## Density of states near the Fermi level, density and volume per atom of crystals that contain tantalum

The values in the following table, the density of states near the Fermi level, density and volume per atom of 14 crystals that contain tantalum, were obtained from PBE+D3(BJ) calculations in GPAW 26.7.0.

| crystal | DOS within 0.2 eV of the Fermi level (states/eV per atom) | density (g/cm³) | volume per atom (Å³) |
|---|---|---|---|
| TaBiTe2Se2 (P3m1) | 0.727 | 8.57 | 25.932 |
| TiTaTe4 (P-3m1) | 0.593 | 8.15 | 25.100 |
| TaAsI (P3m1) | 0.686 | 9.06 | 23.384 |
| TaWTe2Se2 (P3m1) | 0.544 | 9.57 | 22.494 |
| Ta2PdSe6 (C2/m) | 0.163 | 8.16 | 21.309 |
| HfTaSnS6 (P3m1) | 0.259 | 5.94 | 20.825 |
| Ta3TeS5 (Cm) | 0.341 | 7.43 | 20.637 |
| TaNbSe2S2 (C2/m) | 0.516 | 6.76 | 20.308 |
| TiTaSe2S2 (P3m1) | 0.518 | 6.25 | 19.979 |
| ZrTaS4 (P2/m) | 0.344 | 5.57 | 19.880 |
| TaPtSeS3 (Pm) | 0.559 | 7.86 | 19.414 |
| TaSbAs2F2 (P-6m2) | 0.275 | 7.73 | 17.572 |
| TaPF (P3m1) | 0.642 | 7.85 | 16.289 |
| TaNbH2S6 (R3) | 0.239 | 4.84 | 16.056 |

The density ranges from 4.84 g/cm³ for TaNbH2S6 up to 9.57 g/cm³ for TaWTe2Se2. The volume per atom and the density largely go together: a larger volume per atom usually comes with a higher density.

Not every pair fits, however. Compared with TaPtSeS3, HfTaSnS6 has the larger volume per atom, 20.825 Å³ against 19.414 Å³, and still its density of 5.94 g/cm³ is lower than the 7.86 g/cm³ of TaPtSeS3. Another counterexample follows from comparing TiTaSe2S2 with TaPF. Although the volume per atom of TiTaSe2S2 is larger (19.979 Å³ against 16.289 Å³), the density of TiTaSe2S2 is lower, with 6.25 g/cm³ compared with 7.85 g/cm³ for TaPF. Throughout, density is taken as the mean atomic mass divided by the volume per atom, where a mass in u and a volume in Å³ give g/cm³ after multiplication by 1.6605. For TaPF and TaNbH2S6, the volumes per atom nearly agree at 16.289 Å³ and 16.056 Å³, while the densities, 7.85 g/cm³ and 4.84 g/cm³, are clearly apart.